Values of electron affinity, band gap and ionisation energy for 9 films with (11-20) faces that contain oxygen follow. They were calculated with HISS in the unnamed code. All calculations used structures relaxed earlier with HSE06.

```
crystal           crystal structure    film  electron affinity (eV)  band gap (eV)  ionisation energy (eV)
SrTa2O6(11-20)                P-31m  10.6 Å                   2.709          6.677                    9.39
MgTiO3(11-20)                   R3c   5.1 Å                   2.532          5.821                    8.35
La2MgHfO6(11-20)                R-3  11.4 Å                   1.450          5.810                    7.26
ZnSiO3(11-20)                   R-3   7.1 Å                   3.077          5.713                    8.79
CoAs2O6(11-20)                P-31m   7.2 Å                   4.750          4.571                    9.32
CuScO2(11-20)                  R-3m   8.0 Å                   1.294          4.042                    5.34
La2MgMnO6(11-20)                R-3  11.0 Å                   3.761          3.844                    7.60
In2O3(11-20)                   R-3c   5.5 Å                   4.999          3.017                    8.02
Y2ZnNiO6(11-20)                 R-3   5.4 Å                   5.381          2.600                    7.98
```

As the electron affinity rises, the band gap mostly falls. Compared with CuScO2(11-20), SrTa2O6(11-20) has the larger electron affinity (2.709 eV against 1.294 eV), yet its band gap of 6.677 eV is larger than the 4.042 eV of CuScO2(11-20).